Calculated density and volume per atom of crystals that contain nitrogen

The values in the table below are the density and volume per atom of 15 crystals that contain nitrogen, calculated with PBE using VASP. The mean atomic mass follows from the formula of each crystal and is not one of the calculated results.

| crystal | density (g/cm³) | volume per atom (Å³) | mean atomic mass (u) |
|---|---|---|---|
| W2SnN3 (P6/mmm) | 11.90 | 12.29 | 88 |
| MgSn4N (P4/mmm) | 5.87 | 24.19 | 86 |
| Rh3N (Cu3Au type) | 10.43 | 12.85 | 81 |
| HoMoN2 (P3m1) | 8.57 | 14.00 | 72 |
| Al2BiN (P-4m2) | 5.99 | 19.21 | 69 |
| SrRuN2 (P4/mmm) | 6.04 | 14.89 | 54 |
| GaInN2 (P3m1) | 6.34 | 13.91 | 53 |
| ZrTiN (P4/nmm) | 5.97 | 14.19 | 51 |
| Ga4AsN3 (Amm2) | 5.67 | 14.49 | 49 |
| Zr3AlN3 (P6_3/m) | 6.11 | 13.30 | 49 |
| ZrNb2N4 (P-1) | 6.41 | 12.33 | 48 |
| YAl3N4 (Cmmm) | 4.63 | 10.13 | 28 |
| Si7N (R-3m) | 2.41 | 18.16 | 26 |
| C2N (Pn-3m) | 3.16 | 6.66 | 13 |
| B3N2 (P-62m) | 2.27 | 8.85 | 12 |

The mean atomic mass follows the density fairly well, in the sense that crystals whose density is higher mostly have a higher mean atomic mass too. An example that does not follow the pattern is ZrNb2N4, whose density of 6.41 g/cm³ exceeds the 5.87 g/cm³ of MgSn4N, while the mean atomic mass of ZrNb2N4 (48 u) is lower than that of MgSn4N (86 u).

MgSn4N has the heavier atoms, yet it is less dense than ZrNb2N4. This follows from its larger volume per atom, 24.19 Å³ against 12.33 Å³, since density is simply mean atomic mass over volume per atom. MgSn4N and ZrTiN have nearly the same density, 5.87 g/cm³ and 5.97 g/cm³, yet their mean atomic masses differ clearly, at 86 u and 51 u. The highest density belongs to W2SnN3 and the lowest density belongs to B3N2, with values of 11.90 g/cm³ and 2.27 g/cm³.